### Table of volume per atom, elastic constant C12 and longitudinal speed of sound for crystals of three elements

Below are the volume per atom, elastic constant C12 and longitudinal speed of sound of 9 crystals of three elements. All values were calculated with MACE-MPA-0+D3(BJ) using MACE.

```
crystal	structure	volume per atom (Å³)	C12 (GPa)	longitudinal speed of sound (km/s)
ZrPtSn	half-Heusler	21.31	120	4.60
Ga2GeS	I-42d	22.01	56	4.57
CaMg2Sb2	P-3m1	27.54	32	4.46
In6SbAs5	P3m1	29.71	41	3.77
NaAgCl2	P4/mmm	21.38	34	3.66
CaMg2Bi2	P-3m1	29.24	27	3.50
Rb2MnF6	Fm-3m	17.81	13	3.11
BiPTe2	P3m1	28.23	31	2.93
Cs2GeI6	Fm-3m	41.54	11	1.86
```

Elastic constant C12 ranges from 11 GPa for Cs2GeI6 to 120 GPa for ZrPtSn. Crystals with a higher elastic constant C12 mostly have a higher longitudinal speed of sound as well. Not every pair follows this. For In6SbAs5, the elastic constant C12 is higher than for CaMg2Sb2 (41 GPa against 32 GPa), but the longitudinal speed of sound is lower (3.77 km/s against 4.46 km/s).